For 8 crystals that contain iridium, the basal-plane Drude plasma energy and Fermi velocity were calculated with PBE, using VASP 6.6.1. The results are given in the following table.

<table>
<tr><th>crystal</th><th>basal-plane Drude plasma energy (eV)</th><th>mean Fermi velocity (×10⁵ m/s)</th></tr>
<tr><td>PtRhIr2 (P4mm)</td><td>7.9</td><td>4.7</td></tr>
<tr><td>NbIr (P4/mmm)</td><td>7.7</td><td>6.1</td></tr>
<tr><td>Co2RhIr (R-3m)</td><td>7.4</td><td>3.4</td></tr>
<tr><td>NiIr (P4/mmm)</td><td>7.4</td><td>3.8</td></tr>
<tr><td>AlPtIr (P3m1)</td><td>7.0</td><td>7.1</td></tr>
<tr><td>Co2NiIr (R-3m)</td><td>6.5</td><td>2.7</td></tr>
<tr><td>NiCuIr2 (P-6m2)</td><td>5.9</td><td>2.3</td></tr>
<tr><td>NiCuIr2 (I4/mmm)</td><td>5.6</td><td>2.7</td></tr>
</table>

On the whole, the basal-plane Drude plasma energy increased with the Fermi velocity, so that crystals with a higher Fermi velocity mostly had a higher basal-plane Drude plasma energy. An exception to this tendency was AlPtIr: its Fermi velocity was higher than that of PtRhIr2 (7.1 ×10⁵ m/s against 4.7 ×10⁵ m/s), yet its basal-plane Drude plasma energy was lower (7.0 eV against 7.9 eV).